### Table of change in volume per atom, maximum atomic spin moment and gap between filled and empty levels for point defects in crystals that contain silicon

Listed below are the change in volume per atom, maximum atomic spin moment and gap between filled and empty levels of 11 point defects in crystals that contain silicon. All values were calculated with r2SCAN using VASP.

```
crystal,crystal structure,defect,change in volume (%),max. spin moment of an atom (μB),gap between filled and empty levels (eV)
SrSiO3,cubic perovskite,"Sb-doped, cell of 40 atoms",5.896,0.322,0.00
Si5GeN8,I-4,20% Al,3.092,0.107,0.00
HfSiC2,P3m1,5.56% P,2.885,0.175,0.00
SiC,P6_3mc,"Na-doped, cell of 32 atoms",2.795,0.181,0.00
HfSiO4,I4_1/amd,"Na-doped, cell of 36 atoms",2.268,0.429,0.00
Ge2SiN4,I-42d,"V-doped, cell of 28 atoms",2.234,0.963,0.89
Si3N4,P6_3/m,6.25% C,1.454,0.392,1.21
Ti5SiN8,I-4,"Ga-doped, cell of 28 atoms",-0.055,0.069,0.00
SiS2,I-42d,"Ni-doped, cell of 24 atoms",-0.341,0.967,0.50
Y2Si2O7,P2_1/c,25% Zr,-1.522,0.692,0.62
SiGe3Sn2N8,Pm,"Al-doped, cell of 28 atoms",-2.261,0.178,0.00
```

A tendency is seen for the maximum atomic spin moment to be larger in crystals whose gap between filled and empty levels is larger. An exception is Si3N4 with 6.25% C: its gap between filled and empty levels is larger than that of Ni-doped SiS2 (1.21 eV against 0.50 eV), yet its maximum atomic spin moment is smaller (0.392 μB against 0.967 μB). The largest maximum atomic spin moment in the table is found for Ni-doped SiS2 (0.967 μB), the smallest for Ga-doped Ti5SiN8 (0.069 μB).